## Table of maximum atomic spin moments for crystals that contain copper

Calculated with WC in FLEUR MaX-R8.1, the maximum atomic spin moments of 11 crystals that contain copper are set out below. The structures used had previously been relaxed with PBEsol. Unlike the other values, the mean atomic mass is fixed by the formula and was not calculated.

```
crystal    structure  mean atomic mass (u)  max. spin moment of an atom (μB)
NiCu2Ag         R-3m                    73                             0.000
CoCu4Ag         R-3m                    70                             1.461
MnAlCdCu        P4mm                    64                             2.661
CoCu           Fd-3m                    61                             1.622
CoCu            Imma                    61                             1.676
NiCu            C2/m                    61                             0.205
NiCu         WC type                    61                             0.000
Co5Cu          P-62m                    60                             1.641
La4NiCuO8       Cmmm                    58                             0.414
Al2Co3Cu3       Amm2                    53                             0.868
Al3CoNiCu         Pm                    44                             0.424
```

No clear pattern links the mean atomic mass to the maximum atomic spin moment in these data. Although their mean atomic masses are almost equal, at 61 u and 60 u, NiCu (C2/m) and Co5Cu differ clearly in maximum atomic spin moment: 0.205 μB against 1.641 μB.